**Crystals of space group I4/mmm: elastic constant C44, transverse speed of sound, formation energy and elastic constant C11**

Each row of the table is one of 15 crystals of space group I4/mmm, and the columns give its elastic constant C44, transverse speed of sound, formation energy and elastic constant C11. The numbers were calculated in MACE with MACE-MPA-0.

| crystal | C44 (GPa) | transverse speed of sound (km/s) | formation energy (eV/atom) | C11 (GPa) |
|---|---|---|---|---|
| HfTi2C3 | 171.2 | 5.0 | -0.877 | 492 |
| HfTi2N3 | 118.0 | 4.1 | -1.784 | 472 |
| NiRu2 | 147.4 | 3.4 | 0.135 | 448 |
| Co2NiCu | 127.6 | 3.2 | 0.103 | 269 |
| Co4Ir | 149.2 | 3.1 | 0.063 | 406 |
| Co2Cu | 117.7 | 3.0 | 0.109 | 291 |
| TaAs2 | 88.4 | 3.0 | -0.244 | 333 |
| TaNb4N5 | 41.4 | 2.9 | -0.955 | 421 |
| HfCr2N3 | 43.8 | 2.6 | -0.911 | 358 |
| SrCaSb | 20.1 | 2.4 | -0.916 | 58 |
| Hf2W3N5 | 33.2 | 2.3 | -0.726 | 485 |
| Nb2S5 | 4.4 | 2.2 | -0.408 | 69 |
| MoSn2 | 58.8 | 2.1 | 0.230 | 131 |
| SrMnPb2 | 12.3 | 1.3 | -0.023 | 47 |
| In4Ag3 | 6.5 | 0.8 | 0.007 | 44 |

As a rule, the transverse speed of sound is higher where the elastic constant C11 is higher. This is a tendency, not a strict law. Hf2W3N5 and Co2NiCu are an example where the tendency fails: the elastic constant C11 of Hf2W3N5 is higher (485 GPa against 269 GPa), and still its transverse speed of sound, 2.3 km/s, is lower than the 3.2 km/s found for Co2NiCu. A nearly equal elastic constant C11 does not mean a similar transverse speed of sound. HfTi2C3 has 492 GPa and 5.0 km/s, Hf2W3N5 has 485 GPa and 2.3 km/s.